Using SIESTA with vdW-DF-C09, I calculated the net spin moments per atom of 8 crystals that contain silicon, and these are the values. The geometries used here had been relaxed with PBE in advance. I list the mean atomic mass for reference. It comes from the formula, not from the calculations.

```
crystal      structure  net moment per atom (μB)  mean atomic mass (u)
VNiSi            P-62m                      0.20                  45.9
VIrSi            P-62m                      0.42                  90.4
LaCoSi          P4/nmm                      0.08                  75.3
VPdSi            P-62m                      0.37                  61.8
VRuSi            P-62m                      0.23                  60.0
VPtSi            P-62m                      0.36                  91.4
CoNi2Pt3Si3       P3m1                      0.21                  94.0
CoNi2Ir3Si3       P3m1                      0.29                  93.0
```

In this table I see no clear relation between the mean atomic mass and the net spin moment per atom. The series VNiSi 0.20 μB, VPdSi 0.37 μB, VPtSi 0.36 μB changes a single element down its group, but the net spin moment per atom shows no steady trend.